Listed here are 11 crystals that contain cobalt with their volume per atom, density, density of states near the Fermi level and Fermi velocity, calculated with PBE in CP2K.

| crystal | structure | volume per atom (Å³) | density (g/cm³) | DOS within 0.2 eV of the Fermi level (states/eV per atom) | mean Fermi velocity (×10⁵ m/s) |
|---|---|---|---|---|---|
| FeCoN2 | P-4m2 | 9.5 | 6.209 | 0.66 | 3.202 |
| CoSnN2 | P3m1 | 13.5 | 6.335 | 0.42 | 3.205 |
| AlGaCo2 | P4/mmm | 11.8 | 7.537 | 0.56 | 2.417 |
| FeCo | WC type | 11.4 | 8.325 | 1.39 | 2.418 |
| NbCo2Cu | P4/mmm | 12.8 | 8.887 | 0.68 | 1.719 |
| HfCoSi | half-Heusler | 16.1 | 9.138 | 1.58 | 1.735 |
| CoRh | WC type | 12.9 | 10.412 | 1.02 | 3.771 |
| AlCo2W | P4/mmm | 12.3 | 11.098 | 0.48 | 3.867 |
| CoRuWMo | Pmmm | 14.0 | 13.077 | 0.86 | 5.019 |
| TaCoRu2 | P4/mmm | 14.0 | 13.149 | 1.15 | 3.781 |
| TaCo | WC type | 14.6 | 13.666 | 1.29 | 2.766 |

The density ranges from 6.209 g/cm³ for FeCoN2 to 13.666 g/cm³ for TaCo. In general, a higher density goes with a larger volume per atom, with some exceptions.

Compare AlCo2W and CoSnN2. The density is 11.098 g/cm³ for AlCo2W and 6.335 g/cm³ for CoSnN2. The volume per atom of AlCo2W, 12.3 Å³, is nevertheless smaller than that of CoSnN2, 13.5 Å³. Density is the mean atomic mass divided by the volume per atom. With mass in u and volume in Å³, multiplying by 1.6605 gives g/cm³.